**Calculated work function and density of states near the Fermi level of films that contain oxygen**

The following table holds calculated values of the work function and density of states near the Fermi level for 6 films that contain oxygen. The calculations were done with PBE+U in GPAW 26.7.0. The calculations were done on structures that had previously been relaxed with PBEsol.

| crystal | crystal structure | film | work function (eV) | DOS within 0.2 eV of the Fermi level (states/eV per atom) |
|---|---|---|---|---|
| FeCoSnO3(001) | – | 13 Å, Sn at the surface | 3.69 | 0.2 |
| LiGaCo2O4(010) | C2/m | 5.7 Å | 4.49 | 0.5 |
| LiNiSO(11-20) | R3m | 9.1 Å | 4.71 | 0.3 |
| CoPtO2(11-20) | R-3m | 5.6 Å | 4.80 | 0.3 |
| CuO(101) | – | 8 Å, O at the surface | 5.40 | 0.6 |
| ZnCuO2(11-20) | P3m1 | 4.8 Å | 5.54 | 0.6 |

The work function ranges from 3.69 eV for FeCoSnO3(001) to 5.54 eV for ZnCuO2(11-20). Where the work function is larger, the density of states near the Fermi level is mostly higher too. This does not hold for CoPtO2(11-20) and LiGaCo2O4(010). The work function of CoPtO2(11-20) is larger (4.80 eV against 4.49 eV), but its density of states near the Fermi level is lower, at 0.3 states/eV per atom against 0.5 states/eV per atom. A mean work function of 4.33 eV is found for the 3 crystals that contain cobalt, compared with 5.22 eV for the rest.